# The maximum zone-centre phonon frequency without LO shift, density and minimum optical phonon frequency of crystals that contain lithium

For 9 crystals that contain lithium I calculated the maximum zone-centre phonon frequency without LO shift, density and minimum optical phonon frequency with PET-OMAD-S+D3(BJ), running the calculations in UPET. The results are in the table that follows.

```
crystal     structure  max. phonon at Γ, no LO shift (cm⁻¹)  density (g/cm³)  min. optical phonon at Γ (cm⁻¹)
SrLiHfBiO6      F-43m                                 837.2            7.087                             −209
LiInCd2Se4      I-42m                                 372.5            5.304                               46
LiInW2O8           P2                                 902.5            7.526                               85
NaLiCl2        P4/mmm                                 270.8            2.270                               85
LiAsF6            R-3                                 671.0            3.517                              108
Li2BiSbO6          R3                                 610.7            6.403                              110
Li2NbBiO6          R3                                 714.0            6.082                              132
NaLi2Bi       Heusler                                 304.8            5.379                              146
NaLi2Sb       Heusler                                 322.1            3.700                              161
```

The maximum zone-centre phonon frequency without LO shift ranges from 270.8 cm⁻¹ for NaLiCl2 to 902.5 cm⁻¹ for LiInW2O8. As a tendency, the maximum zone-centre phonon frequency without LO shift and the density rise together in this table. LiAsF6 and NaLi2Bi go against this: with 671.0 cm⁻¹ against 304.8 cm⁻¹, LiAsF6 has the higher maximum zone-centre phonon frequency without LO shift, while its density (3.517 g/cm³) is lower than that of NaLi2Bi (5.379 g/cm³). If I take the 3 crystals that contain sodium, their maximum zone-centre phonon frequencies without LO shift average 299.2 cm⁻¹. For the rest of the table the average is 684.6 cm⁻¹. Where you see a negative phonon frequency in the table, read it as an imaginary frequency. It shows that the structure is not stable in this form. I should add that such calculations leave open whether each of these crystals can be made. Some of them exist only on paper.